Below are 13 crystals of space group P3m1, each with its elastic constant C12, elastic constant C13, elastic constant C11 and elastic constant C44 as calculated with PBE in VASP 6.6.1.

| crystal | C12 (GPa) | C13 (GPa) | C11 (GPa) | C44 (GPa) |
|---|---|---|---|---|
| Cd2AsI | 27.9 | 4.23 | 49.3 | 2.0 |
| SnPb2SeS2 | 29.4 | 27.85 | 76.5 | 23.9 |
| ZnCd2HgS4 | 43.4 | 38.75 | 77.7 | 16.2 |
| SrAlCdSi2 | 39.4 | 30.67 | 88.0 | 24.6 |
| AlGa2SbAs2 | 34.9 | 26.20 | 105.4 | 31.1 |
| Al2InP3 | 46.6 | 38.62 | 135.0 | 35.7 |
| YInN2 | 94.2 | 87.34 | 179.4 | 41.4 |
| TiHgN2 | 108.4 | 78.93 | 180.2 | 19.7 |
| ScAlIn2N4 | 101.7 | 96.24 | 221.3 | 50.9 |
| AlGaIn2N4 | 96.1 | 84.40 | 240.6 | 58.3 |
| B3P2N | 121.3 | 43.70 | 368.6 | 140.5 |
| Si2GeC3 | 87.8 | 54.56 | 454.9 | 149.2 |
| Si3GeC4 | 99.2 | 50.18 | 460.1 | 149.1 |

Of all entries, B3P2N reaches the highest elastic constant C12 (121.3 GPa), while Cd2AsI shows the lowest (27.9 GPa). Ranking the crystals by elastic constant C12 and by elastic constant C11 gives broadly similar orders, with a higher elastic constant C12 usually meaning a higher elastic constant C11. TiHgN2 departs from this tendency: its elastic constant C12 is higher than that of Si2GeC3 (108.4 GPa against 87.8 GPa), yet its elastic constant C11 is lower (180.2 GPa against 454.9 GPa). A further exception is ZnCd2HgS4. Compared with AlGa2SbAs2, it shows a higher elastic constant C12 (43.4 GPa versus 34.9 GPa) but an elastic constant C11 that is lower (77.7 GPa versus 105.4 GPa).